Calculated minimum direct gap and effective hole mass for crystals that contain aluminium

This table holds calculated values of the minimum direct gap and effective hole mass for 9 crystals that contain aluminium. The calculations were done in VASP at the revTPSS level. The crystal structures were not relaxed with the same method. That step had already been done with PBEsol.

```
crystal,structure,minimum direct gap (eV),hole mass (mₑ)
Lu2AlGaO6,C2/m,3.90,2.52
LaAlSi2O7,C2,4.82,1.62
SrZrAl2O6,P4/mmm,2.40,0.77
Al2AsP,P-4m2,1.44,0.31
Al2Ga2B3As7,I-4m2,0.63,0.20
YAlN2,P3m1,2.42,1.86
Sc3AlIn2N6,P3m1,1.28,0.53
Al2InAs2P,I-4m2,1.39,0.23
InAlN2,P-4m2,1.04,0.32
```

Crystals with a larger minimum direct gap mostly have a larger effective hole mass as well, although this is a tendency rather than a strict rule. Not every pair follows this. Although Al2AsP has a larger minimum direct gap than Sc3AlIn2N6 (1.44 eV against 1.28 eV), its effective hole mass is smaller (0.31 mₑ against 0.53 mₑ). The minimum direct gap ranges from 0.63 eV for Al2Ga2B3As7 up to 4.82 eV for LaAlSi2O7. The minimum direct gap of SrZrAl2O6 (2.40 eV) is close to that of YAlN2 (2.42 eV). Their effective hole mass, however, is quite different, 0.77 mₑ for SrZrAl2O6 and 1.86 mₑ for YAlN2.